Using SIESTA with WC, degrees of spin polarisation near the Fermi level were calculated for 11 crystals that contain lanthanum. The table gives the results. All calculations start from structures relaxed with PBEsol. Mean atomic mass follows from the chemical formula alone and is given for comparison.

| crystal | structure | mean atomic mass (u) | degree of spin polarisation (%) |
|---|---|---|---|
| LaFe2RuO6 | R3 | 44.77 | 85.03 |
| La2MnSiO6 | P4/mmm | 45.68 | 67.22 |
| La2NiSiO6 | P4/mmm | 46.06 | 49.83 |
| La2CoSiO6 | P4/mmm | 46.08 | 68.84 |
| LaFeO3 | cubic perovskite | 48.55 | 56.77 |
| KLaHfRuO6 | F-43m | 55.36 | 63.17 |
| La2VCoS6 | P4/mmm | 58.01 | 76.52 |
| La2NbCoS6 | P4/mmm | 62.20 | 14.34 |
| LaMnRuSi2 | I-4m2 | 70.22 | 11.09 |
| LaCo2As2 | I4/mmm | 81.32 | 2.81 |
| La2CoCuSb4 | P-4m2 | 110.92 | 35.16 |

Broadly, where the degree of spin polarisation near the Fermi level is higher, the mean atomic mass is lower. Compare La2VCoS6 with La2NiSiO6. The degree of spin polarisation near the Fermi level of La2VCoS6 is 76.52 %, that of La2NiSiO6 49.83 %, and yet the mean atomic mass of La2VCoS6 (58.01 u) is higher than that of La2NiSiO6 (46.06 u). Splitting the table, the 6 crystals that contain oxygen give a mean degree of spin polarisation near the Fermi level of 65.14 %, and the remaining ones 27.98 %. These calculations say nothing about whether every crystal here can be made. Several may exist only on paper.